## Density and volume per atom of elemental crystals

The table lists the density and volume per atom of 10 elemental crystals. All values were calculated with PBE in the unnamed code.

```json
[
  {"crystal": "W", "structure": "Cmce", "density (g/cm³)": 17.91, "volume per atom (Å³)": 17.04},
  {"crystal": "Re", "structure": "diamond", "density (g/cm³)": 13.70, "volume per atom (Å³)": 22.57},
  {"crystal": "Rh", "structure": "P6_3/mmc", "density (g/cm³)": 12.15, "volume per atom (Å³)": 14.06},
  {"crystal": "Ru", "structure": "fcc", "density (g/cm³)": 12.13, "volume per atom (Å³)": 13.83},
  {"crystal": "Sb", "structure": "Pm-3m", "density (g/cm³)": 6.75, "volume per atom (Å³)": 29.96},
  {"crystal": "As", "structure": "Cmmm", "density (g/cm³)": 6.20, "volume per atom (Å³)": 20.08},
  {"crystal": "Te", "structure": "Pmma", "density (g/cm³)": 5.86, "volume per atom (Å³)": 36.13},
  {"crystal": "I", "structure": "R-3m", "density (g/cm³)": 5.07, "volume per atom (Å³)": 41.54},
  {"crystal": "Ge", "structure": "Pnnm", "density (g/cm³)": 4.31, "volume per atom (Å³)": 27.98},
  {"crystal": "Na", "structure": "P4/mmm", "density (g/cm³)": 0.96, "volume per atom (Å³)": 39.91}
]
```

A tendency is seen between density and volume per atom. Where the density is higher, the volume per atom is mostly smaller. Against this tendency, the volume per atom of W (17.04 Å³) is larger than that of Ru (13.83 Å³), although W has a higher density (17.91 g/cm³ against 12.13 g/cm³). A larger volume per atom is found for W than for Ru. Even so, W is denser. Density is the mean atomic mass divided by the volume per atom, and the mean atomic mass of W is 184 u, against 101 u for Ru. The heavier atoms are the reason. The volume per atom ranges from 13.83 Å³ for Ru to 41.54 Å³ for I.